All values in the table below are results of calculations with PET-OMAD-S in UPET 0.3.1. They give the elastic constant C33, density, minimum optical phonon frequency and volume per atom of 10 crystals that contain cadmium.

```
crystal     structure  C33 (GPa)  density (g/cm³)  min. optical phonon at Γ (cm⁻¹)  volume per atom (Å³)
Ca2CdH6        I4/mmm      65.27              3.4                          −305.37                 10.81
Ca2CdSnS4      P4/mmm     136.80              4.1                            48.84                 21.99
ZrCd3          I4/mmm      87.22              8.7                            70.14                 20.44
ScCdSbS4          I-4      31.33              3.7                            10.19                 26.43
Cd3HgTe4        P-4m2      49.23              6.3                            20.26                 34.36
CdSnAsP           R3m      88.29              5.2                            37.07                 26.76
Zn7CdTe2S6       P3m1     119.92              4.8                            23.56                 21.97
Ti2Cd          I4/mmm     156.29              6.5                           108.13                 17.59
Cd2HgSe3        I-4m2      60.84              6.5                            27.34                 28.36
CdCN2           I-42d     149.89              3.8                            31.12                 16.56
```

The elastic constant C33 ranges from 31.33 GPa for ScCdSbS4 to 156.29 GPa for Ti2Cd. The minimum optical phonon frequency and the elastic constant C33 tend to rise together across the table.

The tendency does not hold for ZrCd3 and CdCN2. With a minimum optical phonon frequency of 70.14 cm⁻¹, ZrCd3 exceeds CdCN2 (31.12 cm⁻¹), but the elastic constant C33 of ZrCd3, 87.22 GPa, is lower than that of CdCN2, 149.89 GPa. A further exception is Cd3HgTe4, whose minimum optical phonon frequency of 20.26 cm⁻¹ is higher than the −305.37 cm⁻¹ of Ca2CdH6, while its elastic constant C33 of 49.23 GPa is lower than that of Ca2CdH6 (65.27 GPa). Following the usual convention, an imaginary frequency is entered in the table as a negative number, and any such entry indicates that the structure in this form is not stable. Calculations of this kind do not establish whether all of these crystals can be made. Some of them exist only on paper.